### Exercise on crystals of three elements: Fermi velocity and density of states near the Fermi level

For this exercise we calculated the Fermi velocity and density of states near the Fermi level of 14 crystals of three elements with PBE, using FLEUR MaX-R8.1, and collected the results in the table. Keep in mind that the geometries come from a PBEsol relaxation carried out beforehand. Unlike the other values, the mean atomic mass needs no calculation beyond the formula.

```
crystal     structure  mean Fermi velocity (×10⁵ m/s)  mean atomic mass (u)  DOS within 0.2 eV of the Fermi level (states/eV per atom)
LiAlAg2       Heusler                          12.224                 62.42                                                      0.268
InCuAu2          Pmmm                          11.242                143.08                                                      0.292
ZnAlPd   half-Heusler                          10.330                 66.26                                                      0.404
MgNi2Sn       Heusler                           6.588                 65.10                                                      0.490
Ga2NiPt        P4/mmm                           6.359                 98.30                                                      0.456
BaAlAg2          R-3m                           5.707                 95.01                                                      0.552
Cd2TeS           R-3m                           5.241                 96.12                                                      0.244
MnPtSn   half-Heusler                           5.177                122.91                                                      0.609
AlCoAg           I4mm                           4.347                 64.59                                                      0.470
MnRh2Ge       Heusler                           3.918                 83.35                                                      0.505
Ti2AlMo       Heusler                           3.174                 54.67                                                      0.702
TaAl2Cu        I4/mmm                           2.748                 74.61                                                      1.120
TiNiSb   half-Heusler                           2.544                 76.11                                                      1.048
NiReP    half-Heusler                           2.163                 91.96                                                      1.028
```

The density of states near the Fermi level ranges from 0.244 states/eV per atom for Cd2TeS to 1.120 states/eV per atom for TaAl2Cu. Compare the Fermi velocity with the density of states near the Fermi level: where the first is higher, the second is usually lower. ZnAlPd and Cd2TeS go against this. The Fermi velocity is higher for ZnAlPd (10.330 ×10⁵ m/s) than for Cd2TeS (5.241 ×10⁵ m/s), whereas the density of states near the Fermi level of ZnAlPd, 0.404 states/eV per atom, is higher than that of Cd2TeS, 0.244 states/eV per atom. With a Fermi velocity of 5.241 ×10⁵ m/s and 5.177 ×10⁵ m/s, Cd2TeS and MnPtSn are almost alike in this respect. Their density of states near the Fermi level is not: 0.244 states/eV per atom against 0.609 states/eV per atom.